### The volume per atom and net spin moment per atom of crystals that contain gadolinium, as calculated

For 10 crystals that contain gadolinium, I calculated the volume per atom and net spin moment per atom with PBE+U in VASP 6.6.1, and the results are in the table below. Only the mean atomic mass is not a result of the calculations, since it follows from the formula.

| crystal | structure | volume per atom (Å³) | mean atomic mass (u) | net moment per atom (μB) |
|---|---|---|---|---|
| GdGa2Pt2 | P4/nmm | 18.9 | 137.4 | 0.000 |
| RbGd2Ag3Te5 | Cmcm | 31.7 | 123.8 | 0.000 |
| Gd2Te2O | P2_1/c | 26.0 | 117.1 | 0.000 |
| Gd2In10Ni | I4/mmm | 26.9 | 117.0 | 1.138 |
| Gd2AlRu | P6_3cm | 22.8 | 110.6 | 3.678 |
| GdCo2Ni2B | Cmm2 | 12.5 | 67.2 | 0.937 |
| Gd2Co3Si5 | Ibam | 15.1 | 63.2 | 1.458 |
| Gd3Al10Ga2 | Imm2 | 20.3 | 58.7 | 1.467 |
| GdGaO3 | Pnma | 11.7 | 55.0 | 1.400 |
| GdCoB4 | Pbam | 9.7 | 43.2 | 1.162 |

Crystals with a larger net spin moment per atom mostly have a lower mean atomic mass, though not in every case. Gd2AlRu and GdCoB4 go the other way. The net spin moment per atom is 3.678 μB for Gd2AlRu and 1.162 μB for GdCoB4, so larger for Gd2AlRu, but the mean atomic mass of Gd2AlRu is higher, 110.6 u against 43.2 u.